# Antimony-doped crystals that contain sulfur: calculated maximum gap near the Fermi level and substitution energy

The following table summarises the maximum gap near the Fermi level and substitution energy of 15 antimony-doped crystals that contain sulfur, each calculated with PBEsol as implemented in GPAW.

| crystal | crystal structure | defect | max. gap near the Fermi level (eV) | substitution energy (eV) |
|---|---|---|---|---|
| Zn2CdTeS2 | P3m1 | Sb-doped, cell of 36 atoms | 0.3 | 2.02 |
| Cd5HgS6 | P3m1 | Sb-doped, cell of 36 atoms | 0.3 | 2.62 |
| TiSeS | – | Sb-doped, sheet, cell of 36 atoms | 0.3 | 2.52 |
| NaS | P6_3/mmc | Sb-doped, +1% biaxial strain in the (0001) plane, cell of 32 atoms | 0.4 | 1.91 |
| CsMo3S3 | P6_3/m | Sb-doped, cell of 28 atoms | 0.5 | 3.57 |
| CdHgSeS | R3m | Sb-doped, −1.5% biaxial strain in the (0001) plane, cell of 28 atoms | 0.6 | 1.47 |
| ZrHfS4 | P2_1/m | Sb-doped, cell of 24 atoms | 0.7 | 4.85 |
| SiSn3S8 | – | Sb-doped, sheet, cell of 24 atoms | 0.7 | 0.95 |
| Ga2S3 | P6_1 | Sb-doped, cell of 30 atoms | 0.7 | 1.98 |
| Pt3Se5S | – | Sb-doped, sheet, cell of 36 atoms | 1.1 | 1.09 |
| Zn3CdSeS3 | R3m | Sb-doped, cell of 32 atoms | 1.1 | 2.72 |
| Au3AsS3 | R3c | Sb-doped, cell of 28 atoms | 1.1 | -0.42 |
| ZnGa2S4 | I-4 | Sb-doped, cell of 35 atoms | 1.3 | 3.48 |
| Nb2W2MoS10 | – | Sb-doped, sheet, cell of 30 atoms | 1.4 | 2.36 |
| ZnS | zinc blende | Sb-doped, cell of 32 atoms | 1.4 | 3.31 |

We find no clear connection between the maximum gap near the Fermi level and the substitution energy for these crystals. The substitution energy ranges from -0.42 eV for Sb-doped Au3AsS3 to 4.85 eV for Sb-doped ZrHfS4.

Each defect is neutral, and its energy is computed for atoms exchanged with the pure elements.